# Ionisation energy and band gap across films that contain nitrogen

Each row is one of 9 films that contain nitrogen. The columns give ionisation energy and band gap. Every value was calculated with r2SCAN, using VASP. All crystal structures come from an earlier relaxation with PBEsol.

| crystal | crystal structure | film | ionisation energy (eV) | band gap (eV) |
|---|---|---|---|---|
| NaSnN(11-20) | P6_3mc | 8.3 Å | 3.55 | 0.7 |
| Ge3N4(0001) | – | 8 Å, N at the surface | 6.22 | 1.1 |
| ScInN2(110) | P4/mmm | 9.1 Å | 3.88 | 0.4 |
| Al5Ga2N7(110) | – | 11 Å, Ga at the surface | 6.19 | 2.9 |
| ZnSnN2(11-20) | P3m1 | 3.4 Å | 5.60 | 1.1 |
| AlGaPN(11-20) | P3m1 | 3.5 Å | 5.89 | 2.8 |
| AlB2PN2(100) | Imm2 | 5.3 Å | 4.48 | 0.6 |
| Al2B2PN3(010) | Cm | 5.4 Å | 5.06 | 2.3 |
| Al5In2N7(110) | – | 11 Å, In at the surface | 4.62 | 0.7 |

At the top of the ionisation energy range is Ge3N4(0001), with 6.22 eV. At the bottom is NaSnN(11-20), with 3.55 eV. Sorting by band gap roughly sorts by ionisation energy too. The crystals with a larger band gap mostly show a higher ionisation energy. AlGaPN(11-20) goes against this trend. Its band gap is larger than that of Ge3N4(0001), 2.8 eV against 1.1 eV. Yet its ionisation energy is lower, 5.89 eV against 6.22 eV.